What follows are calculated minimum direct gap and lattice parameter c for 11 crystals of space group I-42d that contain tellurium. I did the calculations in VASP 6.6.1 at the HSE06 level.

\begin{tabular}{lrr}
\hline
crystal & minimum direct gap (eV) & c (Å) \\
\hline
GaAuTe2 & 0.267 & 12.2749 \\
GaCuTe2 & 1.322 & 12.0325 \\
AlAuTe2 & 1.144 & 12.2379 \\
MgHgTe2 & 1.567 & 13.0812 \\
NaAlTe2 & 3.110 & 10.7971 \\
KGaTe2 & 2.183 & 9.5976 \\
AgInTe2 & 0.986 & 12.8291 \\
AlCuTe2 & 2.196 & 12.0153 \\
AlAgTe2 & 2.074 & 12.1008 \\
InCuTe2 & 1.030 & 12.5327 \\
GaAgTe2 & 1.188 & 12.1473 \\
\hline
\end{tabular}

There is a loose tendency for crystals with a larger lattice parameter c to have a smaller minimum direct gap. An exception I noticed is MgHgTe2: its lattice parameter c of 13.0812 Å is above the 12.2749 Å of GaAuTe2, but its minimum direct gap, 1.567 eV, is larger than the 0.267 eV I get for GaAuTe2.